# Films that contain molybdenum compared by work function and density of states near the Fermi level

For 10 films that contain molybdenum, the work function and density of states near the Fermi level were calculated with optB88-vdW, using CP2K. The results are collected in the table that follows. All structures entered the calculations already relaxed, the relaxation having been done with r2SCAN.

| crystal | crystal structure | film | work function (eV) | DOS within 0.2 eV of the Fermi level (states/eV per atom) |
|---|---|---|---|---|
| NbMo3(0001) | R-3m | 5.5 Å | 4.150 | 1.1 |
| RuMo(11-20) | WC type | 5.5 Å | 4.432 | 1.1 |
| W5Mo(010) | Cmmm | 4.5 Å | 4.820 | 1.0 |
| TiMoN(110) | I4_1md | 4.4 Å | 3.879 | 1.0 |
| Ti3MoN2(010) | Imm2 | 6.2 Å | 3.589 | 0.9 |
| Nb2Mo3(110) | C2/m | 12.7 Å | 4.254 | 0.8 |
| WMo2(110) | I4/mmm | 11.1 Å | 4.896 | 0.8 |
| HfMo2Si6(001) | C222 | 6.5 Å | 4.456 | 0.5 |
| WMoSi4(110) | P4/mmm | 9.0 Å | 4.561 | 0.5 |
| HfNb2MoC4(010) | C2/m | 6.3 Å | 4.221 | 0.4 |

In this table, the work function and the density of states near the Fermi level show no clear relation to each other. RuMo(11-20) and HfMo2Si6(001) have nearly the same work function, 4.432 eV and 4.456 eV, but clearly different densities of states near the Fermi level: 1.1 states/eV per atom and 0.5 states/eV per atom. For the 3 members of the table that contain tungsten, the mean work function comes to 4.759 eV. The other crystals reach a mean of 4.140 eV. Of all the entries, WMo2(110) shows the largest work function and Ti3MoN2(010) the smallest: 4.896 eV against 3.589 eV.